The following table gives the maximum atomic spin moment and distance to the site's neighbours of 7 point defects in crystals that contain selenium, as calculated with PBE+D3(BJ) in VASP.

| crystal | crystal structure | defect | max. spin moment of an atom (μB) | mean distance to neighbours (Å) |
|---|---|---|---|---|
| VSbSe4 | P-6m2 | 6.25% Cl | 0.987 | 2.89 |
| BiSbSe2I2 | Pmn2_1 | P-doped, cell of 24 atoms | 0.114 | 2.66 |
| Mo2SeS3 | Pmn2_1 | 12.5% Sb | 0.226 | 2.60 |
| PtSeS | P-3m1 | V-doped, cell of 24 atoms | 1.528 | 2.46 |
| MoSe2 | P6_3/mmc | Fe-doped, −2% biaxial strain in the (0001) plane, cell of 24 atoms | 1.826 | 2.44 |
| Hg3AsSe4I | P6_3mc | P-doped, cell of 36 atoms | 0.148 | 2.43 |
| Sn2SeS3 | P3m1 | N-doped, cell of 36 atoms | 0.495 | 2.22 |

The largest distance to the site's neighbours in the table was found for VSbSe4 with 6.25% Cl (2.89 Å), the smallest for N-doped Sn2SeS3 (2.22 Å). Ordering the crystals by maximum atomic spin moment did not bring their distance to the site's neighbours into any evident pattern.